For this screening we calculated the density of states near the Fermi level and work function of 11 films that contain carbon using r2SCAN+rVV10 as implemented in VASP 6.6.1, and the results are collected in the table. The crystal structures were relaxed beforehand with PBE.

<table>
<tr><th>crystal</th><th>crystal structure</th><th>film</th><th>DOS within 0.2 eV of the Fermi level (states/eV per atom)</th><th>work function (eV)</th></tr>
<tr><td>CaGa2C2(110)</td><td>P2/m</td><td>10.2 Å</td><td>0.22</td><td>3.469</td></tr>
<tr><td>Hf2Ta3C5(110)</td><td>I4/mmm</td><td>6.8 Å</td><td>0.22</td><td>3.459</td></tr>
<tr><td>ZrHf2CN2(10-10)</td><td>P-3m1</td><td>8.4 Å</td><td>0.31</td><td>3.955</td></tr>
<tr><td>Ti2SiC(100)</td><td>Pmn2_1</td><td>6.0 Å</td><td>0.34</td><td>3.957</td></tr>
<tr><td>Zr2HfCN2(001)</td><td>Immm</td><td>9.8 Å</td><td>0.38</td><td>2.480</td></tr>
<tr><td>Nb2CN(100)</td><td>C2/m</td><td>6.7 Å</td><td>0.42</td><td>3.403</td></tr>
<tr><td>Zr2CS(11-20)</td><td>P6_3/mmc</td><td>8.6 Å</td><td>0.48</td><td>3.225</td></tr>
<tr><td>HfTa2C3(001)</td><td>Immm</td><td>4.8 Å</td><td>0.59</td><td>4.314</td></tr>
<tr><td>Ti2CN(10-10)</td><td>R-3m</td><td>5.2 Å</td><td>0.59</td><td>4.118</td></tr>
<tr><td>TiTa4WC6(010)</td><td>C2/m</td><td>4.7 Å</td><td>0.60</td><td>4.237</td></tr>
<tr><td>Y2C(11-20)</td><td>–</td><td>7 Å, Y at the surface</td><td>0.72</td><td>2.913</td></tr>
</table>

Across this set, knowing the density of states near the Fermi level of a crystal says little about its work function. At the top of the range, the work function of HfTa2C3(001) is largest, at 4.314 eV. At the bottom sits Zr2HfCN2(001), with 2.480 eV. For the 3 entries that contain titanium, the mean work function comes to 4.104 eV, while the remaining crystals average 3.402 eV.